Outward shift of the neighbours and gap between filled and empty levels of point defects in crystals that contain tin

Calculations with HSE06, performed in the unnamed plane-wave code, provide the outward shift of the neighbours and gap between filled and empty levels of the 6 point defects in crystals that contain tin tabulated below.

```
crystal,crystal structure,defect,mean outward shift of neighbours (Å),gap between filled and empty levels (eV)
Si4GeSnC4,I-4,"Si-on-Sn antisite, cell of 40 atoms",-0.2,1.7
CdSiSnO5,C2/c,"Cd vacancy, cell of 47 atoms",0.1,1.6
SiGe4SnN8,I-4,"Ge vacancy, cell of 27 atoms",0.1,1.5
CdSnO3,R3c,"Sn-on-Cd antisite, cell of 40 atoms",0.1,1.1
Mg2SnPbSe4,Pmm2,"Sn-on-Mg antisite (site 1 of 2), cell of 32 atoms",0.1,0.7
Sn3Pb3Te4Se2,P-1,"Se-on-Sn antisite (site 2 of 2), cell of 36 atoms",0.1,0.5
```

Of all crystals listed, the Si-on-Sn antisite in Si4GeSnC4 shows the largest gap between filled and empty levels (1.7 eV). At the other end of the range stands the Se-on-Sn antisite in Sn3Pb3Te4Se2, with 0.5 eV. The outward shift of the neighbours and the gap between filled and empty levels show a broad tendency to run in opposite directions. Crystals with a larger outward shift of the neighbours mostly have a smaller gap between filled and empty levels. Taken as a group, the 3 crystals that contain silicon have a mean gap between filled and empty levels of 1.6 eV, against 0.8 eV for the rest of the table.